Densities of states near the Fermi level across a set of crystals that contain copper

Using the unnamed code with r2SCAN, the densities of states near the Fermi level were calculated for 12 crystals that contain copper, and the results are collected in the table below. Before these calculations, the crystal structures were relaxed with LDA, which is another method. Unlike the other columns, the mean atomic mass was not calculated in the runs but simply worked out from the formula.

```
crystal	structure	mean atomic mass (u)	DOS within 0.2 eV of the Fermi level (states/eV per atom)
CoNiCu2	P4mm	61.18	0.626
Cu3Au3Sn2	Amm2	127.37	0.245
SrLaCuO4	I4mm	50.58	0.236
Ti2NiCu	P2_1/m	54.49	0.626
Cu2SeO	C2	55.52	0.408
SrCuSO	Pm	49.81	0.321
Co4Ni3Cu	Pmmm	59.42	0.687
AlCu	C2/m	45.26	0.185
Ti2CoCu	P2_1/m	54.55	0.959
Cu2AgSn	P2_1/m	88.42	0.242
Cu3Pt	P2/m	96.43	0.324
NiCu3	R-3m	62.33	0.478
```

In this table, there is no clear relation between the mean atomic mass and the density of states near the Fermi level. If the table is split, the 3 crystals that contain cobalt give a mean density of states near the Fermi level of 0.757 states/eV per atom, and the remaining crystals give 0.341 states/eV per atom.